## Table of density of states near the Fermi level, formation energy and band gap for crystals that contain scandium

Quantum ESPRESSO was used to calculate the density of states near the Fermi level, formation energy and band gap of 8 crystals that contain scandium with PBE, and the results were entered in the table. Mean atomic masses were taken from the composition given by each formula and were not part of the calculated results.

```json
[
  {"crystal": "ScHf2Nb", "structure": "Pmm2", "DOS within 0.2 eV of the Fermi level (states/eV per atom)": 0.9, "mean atomic mass (u)": 123.7, "formation energy (eV/atom)": 0.0880, "band gap (eV)": 0.0},
  {"crystal": "ScZnAlPd", "structure": "F-43m", "DOS within 0.2 eV of the Fermi level (states/eV per atom)": 0.4, "mean atomic mass (u)": 60.9, "formation energy (eV/atom)": -0.6619, "band gap (eV)": 0.0},
  {"crystal": "ScAgC2", "structure": "P4/nmm", "DOS within 0.2 eV of the Fermi level (states/eV per atom)": 0.2, "mean atomic mass (u)": 44.2, "formation energy (eV/atom)": 0.1595, "band gap (eV)": 0.0},
  {"crystal": "Sc2Al", "structure": "P6_3/mmc", "DOS within 0.2 eV of the Fermi level (states/eV per atom)": 1.2, "mean atomic mass (u)": 39.0, "formation energy (eV/atom)": -0.3526, "band gap (eV)": 0.0},
  {"crystal": "ScVSi2", "structure": "Pmma", "DOS within 0.2 eV of the Fermi level (states/eV per atom)": 0.9, "mean atomic mass (u)": 38.0, "formation energy (eV/atom)": -0.3382, "band gap (eV)": 0.0},
  {"crystal": "Sc3RuC4", "structure": "Immm", "DOS within 0.2 eV of the Fermi level (states/eV per atom)": 0.4, "mean atomic mass (u)": 35.5, "formation energy (eV/atom)": -0.5399, "band gap (eV)": 0.0},
  {"crystal": "ScN", "structure": "rock salt", "DOS within 0.2 eV of the Fermi level (states/eV per atom)": 0.0, "mean atomic mass (u)": 29.5, "formation energy (eV/atom)": -1.9402, "band gap (eV)": 0.0},
  {"crystal": "ScH2Cl", "structure": "P6/mmm", "DOS within 0.2 eV of the Fermi level (states/eV per atom)": 0.1, "mean atomic mass (u)": 20.6, "formation energy (eV/atom)": -0.9792, "band gap (eV)": 0.0}
]
```

- A higher formation energy mostly went together with a higher mean atomic mass.
- Compared with ScZnAlPd, ScVSi2 had a higher formation energy, -0.3382 eV/atom against -0.6619 eV/atom, but a lower mean atomic mass, 38.0 u against 60.9 u, contrary to the tendency.
- No crystal in the table exceeded ScAgC2 in formation energy, which came to 0.1595 eV/atom, and none fell below ScN, at -1.9402 eV/atom.